Here we look at 16 crystals of space group I-4. For each one, the density of states near the Fermi level, lattice parameter a and density were computed with PBEsol, using the unnamed code, and the results are collected in the table.

```json
[
  {"crystal": "InAu2BS4", "DOS within 0.2 eV of the Fermi level (states/eV per atom)": 0.052, "a (Å)": 5.45, "density (g/cm³)": 7.0},
  {"crystal": "ZnCu2PbSe4", "DOS within 0.2 eV of the Fermi level (states/eV per atom)": 0.316, "a (Å)": 5.71, "density (g/cm³)": 6.4},
  {"crystal": "MgCdPb2Sb4", "DOS within 0.2 eV of the Fermi level (states/eV per atom)": 0.088, "a (Å)": 6.59, "density (g/cm³)": 6.0},
  {"crystal": "NiCu2SnSe4", "DOS within 0.2 eV of the Fermi level (states/eV per atom)": 0.714, "a (Å)": 5.54, "density (g/cm³)": 6.0},
  {"crystal": "MnGaCu2Te4", "DOS within 0.2 eV of the Fermi level (states/eV per atom)": 0.302, "a (Å)": 5.94, "density (g/cm³)": 6.0},
  {"crystal": "MnCuAgSiTe4", "DOS within 0.2 eV of the Fermi level (states/eV per atom)": 0.132, "a (Å)": 6.10, "density (g/cm³)": 5.7},
  {"crystal": "MnCuAgSnSe4", "DOS within 0.2 eV of the Fermi level (states/eV per atom)": 0.209, "a (Å)": 5.81, "density (g/cm³)": 5.6},
  {"crystal": "ZnCu2PbS4", "DOS within 0.2 eV of the Fermi level (states/eV per atom)": 0.286, "a (Å)": 5.44, "density (g/cm³)": 5.4},
  {"crystal": "AlGaCuSe4", "DOS within 0.2 eV of the Fermi level (states/eV per atom)": 0.681, "a (Å)": 5.40, "density (g/cm³)": 5.0},
  {"crystal": "NiCu2SnS4", "DOS within 0.2 eV of the Fermi level (states/eV per atom)": 0.698, "a (Å)": 5.25, "density (g/cm³)": 4.9},
  {"crystal": "ZrSiGe2N4", "DOS within 0.2 eV of the Fermi level (states/eV per atom)": 0.244, "a (Å)": 5.02, "density (g/cm³)": 4.8},
  {"crystal": "CdGe2SnP4", "DOS within 0.2 eV of the Fermi level (states/eV per atom)": 0.328, "a (Å)": 6.12, "density (g/cm³)": 4.6},
  {"crystal": "CdCuGe2P4", "DOS within 0.2 eV of the Fermi level (states/eV per atom)": 0.452, "a (Å)": 5.48, "density (g/cm³)": 4.6},
  {"crystal": "MnCu2SnS4", "DOS within 0.2 eV of the Fermi level (states/eV per atom)": 0.117, "a (Å)": 5.38, "density (g/cm³)": 4.5},
  {"crystal": "TiSiGe2N4", "DOS within 0.2 eV of the Fermi level (states/eV per atom)": 0.173, "a (Å)": 4.92, "density (g/cm³)": 4.4},
  {"crystal": "Cu2SiSnP4", "DOS within 0.2 eV of the Fermi level (states/eV per atom)": 0.483, "a (Å)": 5.34, "density (g/cm³)": 4.3}
]
```

Knowing the density of a crystal in this table tells you little about its density of states near the Fermi level. A mean density of states near the Fermi level of 0.399 states/eV per atom for the 11 crystals that contain copper stands against 0.177 states/eV per atom for all the others. Start by finding the ends of the range. NiCu2SnSe4 has the highest density of states near the Fermi level in the table, 0.714 states/eV per atom, and InAu2BS4 has the lowest density of states near the Fermi level, 0.052 states/eV per atom. These calculations do not settle whether all of the crystals can be made. Some of them have so far only been studied on paper.